This table summarizes calculated values of mean nearest-neighbour distance, work function and band gap for 15 films that contain nitrogen. Each value comes from PBEsol, as implemented in VASP 6.6.1.

<table>
<tr><th>crystal</th><th>crystal structure</th><th>film</th><th>mean nearest-neighbour distance (Å)</th><th>work function (eV)</th><th>band gap (eV)</th></tr>
<tr><td>Ti2N(11-20)</td><td>R-3m</td><td>6.0 Å</td><td>1.977</td><td>3.286</td><td>0.00</td></tr>
<tr><td>TiN(11-20)</td><td>WC type</td><td>5.7 Å</td><td>1.985</td><td>3.955</td><td>0.00</td></tr>
<tr><td>TiVCN(11-20)</td><td>R3m</td><td>4.4 Å</td><td>1.988</td><td>4.021</td><td>0.00</td></tr>
<tr><td>VW2CN2(010)</td><td>Amm2</td><td>7.1 Å</td><td>2.066</td><td>4.582</td><td>0.00</td></tr>
<tr><td>NbN(110)</td><td>I4_1md</td><td>4.1 Å</td><td>2.075</td><td>2.925</td><td>0.00</td></tr>
<tr><td>ZrTiN2(11-20)</td><td>P-6m2</td><td>9.1 Å</td><td>2.082</td><td>3.643</td><td>0.00</td></tr>
<tr><td>Ta2VN3(11-20)</td><td>–</td><td>9 Å, V at the surface</td><td>2.098</td><td>4.140</td><td>0.00</td></tr>
<tr><td>HfTiN2(110)</td><td>P4/mmm</td><td>8.8 Å</td><td>2.101</td><td>2.383</td><td>0.00</td></tr>
<tr><td>WMoN2(100)</td><td>Imm2</td><td>8.5 Å</td><td>2.109</td><td>4.486</td><td>0.00</td></tr>
<tr><td>HfNb2CN2(001)</td><td>Immm</td><td>14.1 Å</td><td>2.159</td><td>3.331</td><td>0.00</td></tr>
<tr><td>Hf4NbC3N2(010)</td><td>Imm2</td><td>6.8 Å</td><td>2.193</td><td>3.079</td><td>0.00</td></tr>
<tr><td>InN(110)</td><td>rock salt</td><td>6.6 Å</td><td>2.213</td><td>4.588</td><td>0.00</td></tr>
<tr><td>Ti4Al2CN(10-10)</td><td>P-3m1</td><td>13.0 Å</td><td>2.233</td><td>3.804</td><td>0.00</td></tr>
<tr><td>Zr3CN2(001)</td><td>I4/mmm</td><td>13.8 Å</td><td>2.254</td><td>2.540</td><td>0.00</td></tr>
<tr><td>In5As3N2(110)</td><td>–</td><td>11 Å, N at the surface</td><td>2.371</td><td>4.589</td><td>0.00</td></tr>
</table>

In terms of mean nearest-neighbour distance, the table spans from Ti2N(11-20), at 1.977 Å, up to In5As3N2(110), at 2.371 Å. The mean nearest-neighbour distance does not follow the work function in any recognizable way across these crystals.